Grüneisen parameter, linear thermal expansion coefficient at 300 K and longitudinal speed of sound across crystals that contain lanthanum

This entry records Grüneisen parameter, linear thermal expansion coefficient at 300 K and longitudinal speed of sound for 7 crystals that contain lanthanum. None of the values are measured: each comes from a PBEsol calculation in VASP.

```
crystal      structure  Grüneisen parameter at 300 K  linear thermal expansion at 300 K (×10⁻⁶/K)  longitudinal speed of sound (km/s)
LaY3S4           Pm-3m                         1.839                                         11.1                                 5.6
La3InN           Pm-3m                         1.162                                          8.3                                 4.4
LaIr2      cubic Laves                         2.089                                          7.8                                 4.3
Cs2KLa3S6         C2/m                         1.378                                         14.7                                 4.1
La2BiSb         P4/mmm                         1.484                                         10.6                                 3.6
LaSn2Pb         P4/mmm                         2.048                                         17.1                                 3.4
LaBr3           P6_3/m                         1.303                                         19.1                                 3.2
```

There is a general tendency in the table for a higher longitudinal speed of sound to go with a smaller linear thermal expansion coefficient at 300 K, although it does not hold for every pair. LaY3S4 goes against this: its longitudinal speed of sound is higher than that of LaIr2 (5.6 km/s against 4.3 km/s), yet its linear thermal expansion coefficient at 300 K is larger (11.1 ×10⁻⁶/K against 7.8 ×10⁻⁶/K). Linear thermal expansion coefficient at 300 K runs from 7.8 ×10⁻⁶/K for LaIr2 up to 19.1 ×10⁻⁶/K for LaBr3.